Calculated basal-plane Drude plasma energy and Debye temperature of crystals of two elements

The table below lists the basal-plane Drude plasma energy and Debye temperature of 11 crystals of two elements, calculated with PBEsol in VASP.

```
crystal	structure	basal-plane Drude plasma energy (eV)	elastic Debye temperature (K)
W3Mo	P4/mmm	7.684	391.7
WMo	P4/nmm	7.603	408.3
TiMo3	R-3m	6.750	408.8
ZnNi	P4/mmm	5.491	419.6
CuRh3	P-6m2	6.665	421.9
VFe	CsCl type	5.637	423.8
CuRu3	P4/mmm	7.845	485.5
Al2Co	CdI2 type	5.403	502.7
Al5Mo	R32	3.921	617.1
AlFe	CsCl type	5.919	628.9
NbB2	P6/mmm	8.334	880.5
```

In this table, Debye temperature and basal-plane Drude plasma energy show no clear relation.